Formation energy, minimum optical phonon frequency and mean nearest-neighbour distance of crystals of three elements

So what's in the table: 11 crystals of three elements, with formation energy, minimum optical phonon frequency and mean nearest-neighbour distance for each, worked out using PET-OMat-S in UPET.

| crystal | structure | formation energy (eV/atom) | min. optical phonon at Γ (cm⁻¹) | mean nearest-neighbour distance (Å) |
|---|---|---|---|---|
| Cu4OsN4 | P-43m | 0.5762 | -105 | 1.973 |
| Nb4VN5 | P-6m2 | -1.1224 | 104 | 2.204 |
| Sc2AgS4 | I4/mmm | -0.7487 | -160 | 2.339 |
| Ni2AsI | P-6m2 | -0.0165 | 57 | 2.512 |
| Zr2HfC | P6_3/mmc | -0.4573 | 42 | 2.542 |
| CoCu6Pt | P-6m2 | 0.0403 | 91 | 2.560 |
| TaCoSn | half-Heusler | -0.2732 | 173 | 2.582 |
| Fe2CoPd3 | Amm2 | 0.0347 | 61 | 2.592 |
| Al3Cu2Ag | C2 | -0.0687 | 78 | 2.649 |
| Al4GaSb5 | Cm | -0.1444 | 55 | 2.695 |
| NiAgSn8 | C222 | -0.0460 | 34 | 2.754 |

If you try to line up formation energy against minimum optical phonon frequency here, no pattern really shows up. The range of formation energy runs from -1.1224 eV/atom for Nb4VN5 up to 0.5762 eV/atom for Cu4OsN4.

In this table, a negative phonon frequency is how an imaginary frequency gets written down. If you see one, the structure isn't stable in this form.